**Computed minimum direct gap and volume per atom for a set of crystals of two elements**

Listed below are 7 crystals of two elements together with their minimum direct gap and volume per atom, as calculated with LDA in GPAW. The mean atomic mass column needs no calculation, since it is fixed by the formula of each crystal.

| crystal | structure | minimum direct gap (eV) | mean atomic mass (u) | volume per atom (Å³) |
|---|---|---|---|---|
| InTe | R3m | 0.171 | 121.2 | 33.30 |
| HfC | zinc blende | 0.192 | 95.3 | 15.27 |
| ZnTe | P6_422 | 0.532 | 96.5 | 24.07 |
| Ba3Pb2 | P4_32_12 | 0.557 | 165.3 | 37.96 |
| GeS2 | I-42d | 2.428 | 45.6 | 21.98 |
| SiS2 | I-42d | 2.696 | 30.7 | 20.75 |
| SiC2 | P3m1 | 3.057 | 17.4 | 8.72 |

The volume per atom spans a range from 8.72 Å³ for SiC2 to 37.96 Å³ for Ba3Pb2. Crystals with a higher mean atomic mass mostly show a larger volume per atom too, even if a few do not follow this pattern. One exception is HfC: its mean atomic mass of 95.3 u is higher than that of GeS2 (45.6 u), but its volume per atom, 15.27 Å³, is smaller than the 21.98 Å³ of GeS2.